I ran LAK calculations in VASP for 9 crystals of space group Imm2, and the table gives their volume per atom, band gap and formation energy.

| crystal | volume per atom (Å³) | band gap (eV) | formation energy (eV/atom) |
|---|---|---|---|
| LaLuAl2O6 | 10.669 | 5.12 | −3.60 |
| Hf2SiGeO8 | 10.663 | 3.34 | −3.02 |
| Zr2SiGeO8 | 10.904 | 3.12 | −2.93 |
| Ti2SiGeO8 | 9.658 | 2.08 | −2.83 |
| Hf2NbCN2 | 11.812 | 0.00 | −1.43 |
| TiTaNbN3 | 10.631 | 0.00 | −1.28 |
| Al3AsPN | 17.396 | 1.06 | −0.66 |
| EuAl2In2 | 25.430 | 0.00 | −0.24 |
| WMo3N2 | 12.454 | 0.00 | −0.22 |

Crystals with a higher formation energy mostly have a smaller band gap. The tendency does not hold for Al3AsPN and Hf2NbCN2. With −0.66 eV/atom against −1.43 eV/atom, Al3AsPN has the higher formation energy, but its band gap, 1.06 eV, is larger than that of Hf2NbCN2, 0.00 eV.